Status of the maximum shift of a host atom, maximum gap near the Fermi level and defect formation energy calculations for point defects in crystals that contain gallium

So far I have finished 7 point defects in crystals that contain gallium. The table shows their maximum shift of a host atom, maximum gap near the Fermi level and defect formation energy, all calculated with PBE in the unnamed code.

| crystal | crystal structure | defect | max. shift of a host atom (Å) | max. gap near the Fermi level (eV) | defect formation energy (eV) |
|---|---|---|---|---|---|
| Al2GaInO6 | R3 | In-on-Al antisite (site 1 of 2), cell of 40 atoms | 0.23 | 2.853 | 4.3 |
| GaAlN2 | Cm | Al-on-Ga antisite (site 1 of 3), cell of 48 atoms | 0.06 | 2.794 | -1.9 |
| TiGaCl6 | – | Ti vacancy, sheet, cell of 31 atoms | 0.98 | 1.958 | 3.3 |
| Al2GaP3 | Cm | Al vacancy (site 4 of 4), cell of 23 atoms | 0.86 | 1.347 | 3.9 |
| GaInO3 | R-3 | In interstitial, cell of 41 atoms | 0.53 | 1.135 | 5.6 |
| GaAlP2 | Pmn2_1 | Al interstitial, cell of 33 atoms | 0.14 | 0.992 | 3.8 |
| GaInP2 | Pmn2_1 | Ga-on-P antisite (next to 3 Ga and 1 In), −2.25% biaxial strain in the (001) plane, cell of 32 atoms | 0.23 | 0.302 | 2.3 |

As far as these results go, there is no clear link between defect formation energy and maximum gap near the Fermi level. The 3 crystals that contain phosphorus have a mean maximum gap near the Fermi level of 0.880 eV, while the others average 2.185 eV. The In-on-Al antisite in Al2GaInO6 comes out with the largest maximum gap near the Fermi level in the table, 2.853 eV, while the smallest maximum gap near the Fermi level, 0.302 eV, belongs to the Ga-on-P antisite in GaInP2.